### Computed density and mean nearest-neighbour distance for a set of crystals that contain zinc

We begin with a table of 10 crystals that contain zinc. It shows the density and mean nearest-neighbour distance of each crystal, calculated in UPET with PET-MAD-S 1.6.

```
crystal     structure  density (g/cm³)  mean nearest-neighbour distance (Å)
ZnAl6Pd          Pmmm            4.557                                2.715
Li2ZnGe         F-43m            4.495                                2.631
LaZnAg          P-6m2            7.344                                2.884
MgZn3HgSe5        R3m            5.471                                2.486
ZnPb2H6        I4/mmm            7.867                                2.049
ScZn2Te3Cl      P-6m2            5.822                                2.771
ZnHg3Te3Se        R3m            7.276                                2.699
ZnBeGeSnP4        I-4            4.036                                2.287
MgZn2CdSe4      P-42m            4.841                                2.503
Zn6HgPbS8        P3m1            5.034                                2.397
```

- For the crystals listed, mean nearest-neighbour distance and density appear to be unrelated.
- A similar mean nearest-neighbour distance does not imply a similar density, as ZnAl6Pd (2.715 Å, 4.557 g/cm³) and ZnHg3Te3Se (2.699 Å, 7.276 g/cm³) show.
- Among these crystals, the density is highest for ZnPb2H6 and lowest for ZnBeGeSnP4, with values of 7.867 g/cm³ and 4.036 g/cm³ respectively.